For 8 tin-doped crystals that contain sulfur, I give the gap between filled and empty levels and distance to the site's neighbours below. These are calculated values, obtained with PBEsol as implemented in the unnamed code.

```
crystal,crystal structure,defect,gap between filled and empty levels (eV),mean distance to neighbours (Å)
PbS,rock salt,"Sn-doped, cell of 32 atoms",0.0,3.0548
Ga2Ag2TeS3,C2,"Sn-doped, cell of 32 atoms",0.0,2.6448
InS,–,"Sn-doped, sheet, cell of 36 atoms",0.0,2.6609
AlCu2BS4,I-4,"Sn-doped, cell of 32 atoms",0.0,2.5419
FeAsS,P2_1/c,"Sn-doped, cell of 36 atoms",0.0,2.4900
BaLaAlS4,P2_1/m,"Sn-doped, cell of 28 atoms",0.0,2.4721
Ag2GeS3,Cmc2_1,"Sn-doped, cell of 36 atoms",0.3,2.4301
GeS2,Fdd2,"Sn-doped, cell of 36 atoms",2.3,2.4180
```

The distance to the site's neighbours is largest for Sn-doped PbS and smallest for Sn-doped GeS2, at 3.0548 Å and 2.4180 Å respectively. Where the distance to the site's neighbours is larger, the gap between filled and empty levels is usually smaller.